**Table of density and mean nearest-neighbour distance for crystals of space group P6_3/mmc**

This page collects 16 crystals of space group P6_3/mmc together with their density and mean nearest-neighbour distance, which we calculated with vdW-DF-cx using SIESTA.

```
crystal	density (g/cm³)	mean nearest-neighbour distance (Å)
Li3P	1.4	2.5079
BP	2.2	1.8768
ZrSi	4.1	2.6411
TiSn	5.2	2.7242
InSe	5.4	2.6779
CaCuSb	5.5	2.7964
NaNbSe2	5.6	2.7093
CuSe	5.8	2.3903
GaCuO2	6.2	1.8962
NbSe2	6.2	2.6164
Nb2Al3Pt	8.2	2.6217
TaSe2	8.5	2.6130
Cu	9.2	2.5220
Co	9.3	2.4523
ReTe2	9.5	2.7152
Ag	10.5	2.8839
```

Looking at the mean nearest-neighbour distance, the values span from 1.8768 Å for BP to 2.8839 Å for Ag. We could not find any clear connection between the mean nearest-neighbour distance and the density in these crystals. A similar mean nearest-neighbour distance does not guarantee a similar density, as Li3P and Cu show. Their mean nearest-neighbour distance values are 2.5079 Å and 2.5220 Å, but their density values are 1.4 g/cm³ and 9.2 g/cm³.